The table below lists the formation energy, minimum direct gap, density and mean nearest-neighbour distance of 6 crystals of two elements, all calculated with AM05 in VASP.

```
crystal    structure  formation energy (eV/atom)  minimum direct gap (eV)  density (g/cm³)  mean nearest-neighbour distance (Å)
TiS2          Pca2_1                       -1.09                     0.41             3.70                                 2.35
MgS      zinc blende                       -1.33                     3.44             2.06                                 2.45
MgS        rock salt                       -1.38                     3.73             2.68                                 2.59
ZnTe        wurtzite                       -0.41                     1.28             5.67                                 2.64
Y2Se3          P-3m1                       -1.74                     1.54             5.30                                 2.83
MoSn2         P6_222                        0.09                     0.35             9.69                                 2.88
```

At the upper end of the density range is MoSn2, with 9.69 g/cm³. At the lower end is MgS (zinc blende), with 2.06 g/cm³. Looking at density and mean nearest-neighbour distance side by side, most crystals with a higher density also show a larger mean nearest-neighbour distance. The trend does not hold for TiS2 and MgS (zinc blende). TiS2 has a higher density than MgS (zinc blende) (3.70 g/cm³ and 2.06 g/cm³). Its mean nearest-neighbour distance of 2.35 Å is still smaller than the 2.45 Å of MgS (zinc blende). Grouping the rows helps here: the crystals that contain sulfur, 3 in all, have a mean density of 2.81 g/cm³, and the others have a mean of 6.89 g/cm³.